This table covers 6 films with (10-11) faces. Their work function, density of states near the Fermi level and mean nearest-neighbour distance come from r2SCAN calculations run in the unnamed plane-wave code.

| crystal | crystal structure | film | work function (eV) | DOS within 0.2 eV of the Fermi level (states/eV per atom) | mean nearest-neighbour distance (Å) |
|---|---|---|---|---|---|
| Ti(10-11) | P6/mmm | 6.8 Å | 4.051 | 1.63 | 2.6587 |
| Zr(10-11) | – | 10 Å, Zr at the surface | 3.810 | 1.42 | 3.0876 |
| VB2(10-11) | P6/mmm | 15.6 Å | 4.691 | 0.35 | 1.8893 |
| BaSi2(10-11) | P6/mmm | 17.3 Å | 3.072 | 0.34 | 2.7045 |
| ZrO(10-11) | P-62m | 10.4 Å | 3.136 | 0.21 | 2.1345 |
| HfB2(10-11) | P6/mmm | 14.9 Å | 4.292 | 0.17 | 2.0172 |

The mean nearest-neighbour distance ranges from 1.8893 Å for VB2(10-11) to 3.0876 Å for Zr(10-11). Crystals with a larger work function mostly have a smaller mean nearest-neighbour distance. Ti(10-11) and ZrO(10-11) run against this tendency: Ti(10-11) has the larger work function (4.051 eV against 3.136 eV), yet its mean nearest-neighbour distance is larger, 2.6587 Å against 2.1345 Å.